## Results for crystals of space group P-31m that contain chlorine: lattice parameter c, formation energy and density

The following table holds calculated lattice parameter c, formation energy and density for 7 crystals of space group P-31m that contain chlorine. The calculations used rev-vdW-DF2 and were run in VASP 6.6.1.

| crystal | c (Å) | formation energy (eV/atom) | density (g/cm³) |
|---|---|---|---|
| ZrHfCl6 | 5.99 | −1.902 | 3.868 |
| ZrTiCl6 | 5.88 | −1.878 | 2.930 |
| ZrSnCl6 | 7.14 | −1.625 | 2.894 |
| ZrGeCl6 | 6.74 | −1.544 | 2.768 |
| NbMnCl6 | 5.88 | −1.314 | 3.070 |
| HfCl3 | 5.99 | −1.811 | 5.079 |
| TiCl3 | 5.83 | −1.789 | 2.867 |

The lattice parameter c ranges from 5.83 Å for TiCl3 to 7.14 Å for ZrSnCl6. In this table, the lattice parameter c and the formation energy are not related in any clear way. NbMnCl6 and TiCl3 have nearly the same lattice parameter c, 5.88 Å and 5.83 Å, but clearly different formation energy: −1.314 eV/atom against −1.789 eV/atom. The mean lattice parameter c is 6.44 Å for the 4 crystals that contain zirconium and 5.90 Å for the others.